**Crystals of four elements: calculated band gaps**

The table below lists the band gaps of 6 crystals of four elements, calculated at the RPBE level with Quantum ESPRESSO 7.5. Structural relaxation preceded these calculations and was done with PBE+D3(BJ). The mean atomic mass is not a calculated result but follows directly from the chemical formula.

```
crystal,structure,band gap (eV),mean atomic mass (u)
CaMgPCl,R3m,1.99,32.7
CaMgPBr,R3m,1.97,43.8
CaMgPI,R3m,1.91,55.6
VSnSe2S2,P3m1,0.00,65.3
ZrPbS2F2,P4mm,1.61,66.8
NbWSe2S2,P-6m2,0.00,83.1
```

Replacing one element by its heavier group neighbour lowers the band gap at each step of the series CaMgPCl 1.99 eV, CaMgPBr 1.97 eV, CaMgPI 1.91 eV. Across the table, the mean atomic mass generally runs opposite to the band gap: where the band gap is larger, the mean atomic mass is usually lower. Not all pairs follow the trend. For ZrPbS2F2, the band gap is larger than for VSnSe2S2 (1.61 eV against 0.00 eV), while the mean atomic mass of ZrPbS2F2 (66.8 u) is higher than that of VSnSe2S2 (65.3 u). For the 3 crystals that contain calcium, the mean band gap amounts to 1.96 eV, whereas the other crystals have a mean of 0.54 eV.